Calculated gap between filled and empty levels, substitution energy and change in volume per atom of ruthenium-doped crystals

This table collects calculated gap between filled and empty levels, substitution energy and change in volume per atom for 10 ruthenium-doped crystals, obtained with PBEsol as implemented in the unnamed plane-wave code.

\begin{tabular}{lrrrrr}
\hline
crystal & crystal structure & defect & gap between filled and empty levels (eV) & substitution energy (eV) & change in volume (\%) \\
\hline
MgMn4O6 & P-1 & Ru-doped, cell of 33 atoms & 0.327 & 2.58 & -2.72 \\
PbSe & rock salt & Ru-doped, cell of 54 atoms & 0.062 & 2.72 & -2.07 \\
Ta2O5 & Cmmm & Ru-doped, cell of 28 atoms & 0.222 & 7.85 & -1.08 \\
MgTa2O6 & P4\_2/mnm & Ru-doped, cell of 36 atoms & 0.617 & 7.47 & -0.79 \\
ZnTe & zinc blende & Ru-doped, cell of 32 atoms & 0.000 & 3.08 & -0.44 \\
ZnS & P6\_3mc & Ru-doped, cell of 32 atoms & 0.000 & 3.47 & -0.16 \\
BaSr2Ti3O9 & P-3m1 & Ru-doped, cell of 30 atoms & 0.000 & 6.69 & -0.10 \\
ZrO2 & P4\_2/nmc & Ru-doped, cell of 48 atoms & 0.209 & 9.05 & 0.81 \\
GaN & zinc blende & Ru-doped, cell of 32 atoms & 0.000 & 4.75 & 0.96 \\
LiLa2FeO6 & R-3 & Ru-doped, cell of 40 atoms & 0.000 & 1.11 & 1.97 \\
\hline
\end{tabular}

Split by whether they contain oxygen, the crystals give mean values of gap between filled and empty levels of 0.229 eV for the 6 that do and 0.015 eV for those that do not. Crystals with a larger change in volume per atom mostly have a smaller gap between filled and empty levels. One case against the tendency: Ru-doped ZrO2, with a larger change in volume per atom than Ru-doped ZnTe (0.81 % against -0.44 %), has a gap between filled and empty levels of 0.209 eV, which is larger than the 0.000 eV of Ru-doped ZnTe.